Elemental crystals: density and volume per atom

Here we collect 18 elemental crystals together with their density and volume per atom. Every value was calculated with RPBE, using VASP.

```
crystal        density (g/cm³)  volume per atom (Å³)
Ca (fcc)                   1.5                  44.5
Sb (diamond)               4.6                  44.3
Y (P6/mmm)                 4.4                  33.8
Te (R-3m)                  6.3                  33.8
Sn (fcc)                   6.8                  28.9
In (fcc)                   6.6                  28.8
Li (I4_1/amd)              0.6                  20.8
Ge (I4/mmm)                6.0                  20.1
Ge (fcc)                   6.0                  20.1
Ga (bcc)                   5.8                  19.9
Ga (fcc)                   5.9                  19.7
Ag (C2/c)                  9.6                  18.7
Ti (P6/mmm)                4.5                  17.6
Mo (fcc)                   9.8                  16.3
Re (fcc)                  20.4                  15.1
Cu (fcc)                   8.5                  12.5
Mn (P6_3/mmc)              8.2                  11.1
Fe (fcc)                   8.9                  10.5
```

- The volume per atom is largest for Ca, at 44.5 Å³, and smallest for Fe, at 10.5 Å³.
- In most of the table, the density falls as the volume per atom rises, so that a larger volume per atom tends to come with a lower density.
- One exception: Sn has a larger volume per atom than Ti (28.9 Å³ against 17.6 Å³), while its density is higher (6.8 g/cm³ against 4.5 g/cm³).
- Although Sn has the larger volume per atom, it is the denser of the two. The reason is that its atoms are heavier on average, 118.71 u against 47.87 u for Ti.
- The same kind of exception appears with Sb and Li. Here Sb is the one with the larger volume per atom, 44.3 Å³ as opposed to 20.8 Å³, yet the density of Sb, 4.6 g/cm³, is higher than the 0.6 g/cm³ found for Li.
- Density is mean atomic mass over volume per atom. In Sb the atoms occupy more room than in Li, but they are heavier on average, 121.76 u versus 6.94 u, and that is what makes Sb the denser crystal.

RPBE usually gives volumes slightly larger than measured, and so densities slightly too low.